# Crystals that contain gallium: density, effective electron mass and volume per atom

The following table gives the density, effective electron mass and volume per atom of 17 crystals that contain gallium, as calculated with PBEsol in VASP.

| crystal | structure | density (g/cm³) | electron mass (mₑ) | volume per atom (Å³) |
|---|---|---|---|---|
| AlGaCu2O4 | P312 | 5.72 | 0.55 | 10.4 |
| ScGa2InN4 | R-3m | 6.93 | 0.30 | 10.6 |
| YAlGa2N4 | C2/m | 6.05 | 0.34 | 10.7 |
| GaInB2N4 | P2/m | 4.86 | 0.55 | 11.2 |
| YGa2N3 | C2/c | 6.65 | 0.18 | 11.3 |
| Y2Ga3N5 | R-3m | 6.69 | 0.34 | 11.4 |
| GaBiO3 | R3c | 9.01 | 0.61 | 12.0 |
| Y2Sc2GaInN6 | C2 | 6.03 | 0.40 | 12.3 |
| YAl2Ga4InN8 | Cm | 5.46 | 0.18 | 12.3 |
| Al2GaInS6 | R3 | 3.89 | 0.15 | 18.4 |
| ScAl2GaP4 | Pm | 2.82 | 0.36 | 21.5 |
| AlGa4As3P2 | Cm | 4.54 | 0.08 | 21.7 |
| Ga4As3P | Cm | 5.05 | 0.08 | 22.0 |
| AlGa3As3P | R3m | 4.63 | 0.07 | 22.1 |
| Al3GaIn4P8 | P3m1 | 3.92 | 0.18 | 22.7 |
| Cs4GaPCl12 | R-3m | 3.29 | 1.19 | 29.7 |
| CaGaInTe4 | I-4 | 5.44 | 0.22 | 32.0 |

In most cases, a higher density was accompanied by a smaller volume per atom. An exception to this tendency was GaBiO3: its density was higher than that of AlGaCu2O4 (9.01 g/cm³ against 5.72 g/cm³), yet its volume per atom was larger (12.0 Å³ against 10.4 Å³). The greater volume per atom of GaBiO3 was outweighed by the mass of its atoms, which averaged 65.3 u against 36.0 u for AlGaCu2O4, and this made GaBiO3 the denser crystal. CaGaInTe4 and Al2GaInS6 also departed from the tendency: the density of CaGaInTe4 was higher (5.44 g/cm³ compared with 3.89 g/cm³), but its volume per atom (32.0 Å³) was larger than the volume per atom of Al2GaInS6 (18.4 Å³). The higher density of CaGaInTe4 despite its larger volume per atom followed from its heavier atoms: the mean atomic mass was 105.0 u for CaGaInTe4 and 43.1 u for Al2GaInS6. For YAl2Ga4InN8 and CaGaInTe4, the density nearly coincided (5.46 g/cm³ against 5.44 g/cm³), but the volume per atom did not (12.3 Å³ against 32.0 Å³).